The ionisation energy and electron affinity of films that contain antimony

In the table below are the ionisation energy and electron affinity of 13 films that contain antimony. These values were not taken from elsewhere but calculated by us with PBE in CP2K. All calculations start from structures that had previously been relaxed with r2SCAN.

| crystal | crystal structure | film | ionisation energy (eV) | electron affinity (eV) |
|---|---|---|---|---|
| Al3SbAs2(11-20) | P3m1 | 6.2 Å | 5.041 | 4.84 |
| AlGa2Sb3(11-20) | P3m1 | 6.6 Å | 4.740 | 4.65 |
| AlGa2InSb4(11-20) | R3m | 6.6 Å | 4.653 | 4.53 |
| Al7Sb2As5(110) | – | 14 Å, Sb at the surface | 4.727 | 4.34 |
| Ga4SbAsP2(11-20) | R3m | 10.2 Å | 4.765 | 4.09 |
| Al3Ga3Sb2As4(010) | Cm | 18.8 Å | 4.674 | 4.08 |
| CaMg2Sb2(10-11) | P-3m1 | 17.7 Å | 4.973 | 3.95 |
| AlIn2SbAs2(11-20) | P3m1 | 8.6 Å | 4.848 | 3.86 |
| GaInSb2(11-20) | R3m | 4.5 Å | 4.873 | 3.81 |
| GaIn2Sb2As(11-20) | P3m1 | 4.4 Å | 4.915 | 3.71 |
| AlGaIn3Sb5(11-20) | R3m | 4.5 Å | 4.846 | 3.68 |
| ScNiSb(110) | half-Heusler | 4.3 Å | 3.836 | 3.40 |
| YPtSb(110) | half-Heusler | 4.6 Å | 3.502 | 3.29 |

Within this set, the ionisation energy does not follow the electron affinity in any recognisable way. Of all the entries, Al3SbAs2(11-20) shows the largest electron affinity, namely 4.84 eV, and YPtSb(110) the smallest, namely 3.29 eV. The 7 crystals that contain aluminium have a mean electron affinity of 4.28 eV, against 3.71 eV for the remaining ones.